The following entries cover 8 crystals of space group P4/mmm. Their density, volume per atom and formation energy are calculated values, obtained with MACE-MPA-0 in MACE. Mean atomic masses are derived from the formulae, not from the calculations.

\begin{tabular}{lrrrr}
\hline
crystal & density (g/cm³) & volume per atom (Å³) & mean atomic mass (u) & formation energy (eV/atom) \\
\hline
Cu6PdRhN2 & 8.9 & 11.59 & 62 & 0.210 \\
HfTi3 & 7.2 & 18.58 & 81 & 0.078 \\
NaBi & 6.6 & 29.38 & 116 & -0.324 \\
HgPb3Te2S2 & 7.7 & 30.95 & 143 & -0.328 \\
YCd4SbS2O2 & 5.7 & 21.97 & 76 & -0.846 \\
Ba2SnPbO6 & 7.4 & 15.55 & 70 & -2.072 \\
CaTi2SnO6 & 4.9 & 11.99 & 35 & -2.793 \\
BaSrZrSnO6 & 6.0 & 14.71 & 53 & -2.851 \\
\hline
\end{tabular}

At one end of the range stands HgPb3Te2S2, with a volume per atom of 30.95 Å³. At the other stands Cu6PdRhN2, with 11.59 Å³. There is a general tendency for the volume per atom to be larger in crystals with a higher mean atomic mass.

One exception is Cu6PdRhN2: its mean atomic mass of 62 u is higher than the 35 u of CaTi2SnO6, but its volume per atom, 11.59 Å³, is smaller than that of CaTi2SnO6, 11.99 Å³. A mean volume per atom of 14.08 Å³ is found for the 3 crystals that contain tin, and one of 22.49 Å³ for the remainder.